### Calculated density and mean nearest-neighbour distance of crystals of two elements

This table contains calculated values of density and mean nearest-neighbour distance for 10 crystals of two elements. All calculations were done in UPET 0.3.1 using PET-OMat-S.

<table>
<tr><th>crystal</th><th>structure</th><th>density (g/cm³)</th><th>mean nearest-neighbour distance (Å)</th></tr>
<tr><td>YSc</td><td>R-3m</td><td>3.9</td><td>3.41</td></tr>
<tr><td>Al3Cu</td><td>P6_3/mmc</td><td>3.9</td><td>2.71</td></tr>
<tr><td>Si3Pb5</td><td>R3m</td><td>6.9</td><td>2.72</td></tr>
<tr><td>CeGa2</td><td>P6/mmm</td><td>6.9</td><td>2.73</td></tr>
<tr><td>TiMo</td><td>C2/m</td><td>7.3</td><td>2.60</td></tr>
<tr><td>V3Sb</td><td>Pm-3n</td><td>7.6</td><td>2.54</td></tr>
<tr><td>RuO2</td><td>Pa-3</td><td>7.6</td><td>2.00</td></tr>
<tr><td>ZrMo2</td><td>cubic Laves</td><td>8.5</td><td>2.85</td></tr>
<tr><td>Cu2Au</td><td>CdI2 type</td><td>12.6</td><td>2.58</td></tr>
<tr><td>ThHg2</td><td>P6_3/mmc</td><td>13.4</td><td>3.03</td></tr>
</table>

No clear relation between the mean nearest-neighbour distance and the density can be seen in this table. Although V3Sb and Cu2Au are close in mean nearest-neighbour distance, at 2.54 Å and 2.58 Å, their density values of 7.6 g/cm³ and 12.6 g/cm³ are clearly different.